**Substitution energy, distance to the site's neighbours and change in volume per atom for bismuth-doped crystals**

The substitution energy, distance to the site's neighbours and change in volume per atom given here for 15 bismuth-doped crystals come from SevenNet-0 calculations in SevenNet.

```
crystal      crystal structure                                                              defect  substitution energy (eV)  mean distance to neighbours (Å)  change in volume (%)
GeO2                  P4_2/mnm                                          Bi-doped, cell of 24 atoms                      3.56                           2.1380                  7.06
HfSiO4                   F-43m                                          Bi-doped, cell of 24 atoms                      8.19                           2.1489                 -1.56
Si5GeC4                     Cm                                          Bi-doped, cell of 30 atoms                      3.73                           2.2724                  3.79
ZrHfSi2O8                I-4m2                                          Bi-doped, cell of 48 atoms                      8.27                           2.3466                  2.23
ZrHf2TiO8                  I-4                                          Bi-doped, cell of 24 atoms                      7.75                           2.3598                  4.89
Ag2PdO2                   Immm                                          Bi-doped, cell of 35 atoms                     -0.96                           2.3669                  2.78
Nb2CN                    P-3m1  Bi-doped, +2% biaxial strain in the (0001) plane, cell of 36 atoms                      6.02                           2.4416                  1.41
CoSbS                   Pmn2_1                                          Bi-doped, cell of 24 atoms                      0.58                           2.6375                  1.02
Si2Ge                    P-3m1  Bi-doped, +1% biaxial strain in the (0001) plane, cell of 24 atoms                      1.16                           2.6729                  1.84
GaP                zinc blende                                          Bi-doped, cell of 32 atoms                      1.23                           2.6761                  2.06
Si6Ge7Sn                    R3                                          Bi-doped, cell of 42 atoms                      1.12                           2.7092                  1.74
Re3MoTe4S4                 R3m                                          Bi-doped, cell of 48 atoms                      2.67                           2.8018                  2.97
Mg8SiGe3                 Pm-3m                                          Bi-doped, cell of 24 atoms                      1.20                           2.9268                  2.82
Ge3Sn3TeSe5               P3m1                                          Bi-doped, cell of 36 atoms                      0.32                           3.1214                  0.17
Ca4SiGe                 P4/mmm                                          Bi-doped, cell of 24 atoms                     -0.65                           3.2862                  2.14
```

As a rule, the distance to the site's neighbours is smaller where the substitution energy is higher. The tendency fails for Bi-doped Re3MoTe4S4 compared with Bi-doped Ag2PdO2: substitution energy 2.67 eV against -0.96 eV, yet distance to the site's neighbours 2.8018 Å against 2.3669 Å, so its distance to the site's neighbours is larger despite its higher substitution energy. Another exception concerns Bi-doped ZrHfSi2O8, whose substitution energy of 8.27 eV is higher than the 3.56 eV of Bi-doped GeO2, but whose distance to the site's neighbours of 2.3466 Å is larger than the 2.1380 Å of Bi-doped GeO2. Of the crystals, 5 contain oxygen. Their mean distance to the site's neighbours is 2.2720 Å, against 2.7546 Å for the rest. The energies given are for neutral defects, taking the pure elements as the source and sink of exchanged atoms.